## Change in volume per atom and distance to the site's neighbours of point defects in crystals that contain zinc

What follows are calculated change in volume per atom and distance to the site's neighbours for 9 point defects in crystals that contain zinc. I did the calculations in MACE at the MACE-MPA-0 level.

| crystal | crystal structure | defect | change in volume (%) | mean distance to neighbours (Å) |
|---|---|---|---|---|
| LiZnSb | P6_3mc | 25% S | -4.493 | 2.90 |
| ZnAlInSe4 | I-4 | N-doped, cell of 35 atoms | -2.131 | 1.97 |
| ZnIn2S4 | I4_1/amd | Al-doped, cell of 28 atoms | -0.342 | 2.32 |
| Zn8TeS7 | P3m1 | 4.17% Ga | -0.141 | 2.34 |
| MgZnSnSe4 | I-4 | Au-doped, cell of 35 atoms | -0.020 | 2.61 |
| Zn6WTeN8 | Pm | 6.25% C | 0.512 | 2.04 |
| MgZnSe2 | P6_3mc | 25% Sb | 3.324 | 2.97 |
| Zn2SiGeN4 | Pc | 6.25% S | 3.619 | 2.25 |
| MgZnIn4O8 | F-43m | 12.5% F | 4.240 | 2.37 |

Distance to the site's neighbours and change in volume per atom don't seem to be connected here in any obvious way. With a distance to the site's neighbours of 2.34 Å, Zn8TeS7 with 4.17% Ga is close to MgZnIn4O8 with 12.5% F at 2.37 Å. Their changes in volume per atom, though, are -0.141 % and 4.240 %.

The spread in change in volume per atom is set by MgZnIn4O8 with 12.5% F, at 4.240 %, and LiZnSb with 25% S, at -4.493 %. The 3 crystals that contain magnesium have a mean change in volume per atom of 2.515 %. For the others it is -0.496 %.